**Calculated lattice parameters c of crystals with the wurtzite structure**

We calculated the lattice parameters c of 7 crystals with the wurtzite structure. The method was WC. The calculations ran in SIESTA 5.4.2. The column with the mean atomic mass needs no calculation. The formula determines it.

| crystal | mean atomic mass (u) | c (Å) |
|---|---|---|
| BN | 12.4 | 4.2182 |
| GaP | 50.3 | 6.3610 |
| ZnSe | 72.2 | 6.5835 |
| GaAs | 72.3 | 6.6145 |
| MgTe | 76.0 | 7.4090 |
| ZnTe | 96.5 | 6.9868 |
| HgS | 116.3 | 6.7450 |

No crystal in the table has a lattice parameter c above that of MgTe, which is 7.4090 Å. No crystal has one below that of BN, which is 4.2182 Å. The mean atomic mass and the lattice parameter c tend to rise together. There may be exceptions. An exception is HgS. Its mean atomic mass of 116.3 u is higher than the 76.0 u of MgTe. Its lattice parameter c of 6.7450 Å is smaller than the 7.4090 Å of MgTe.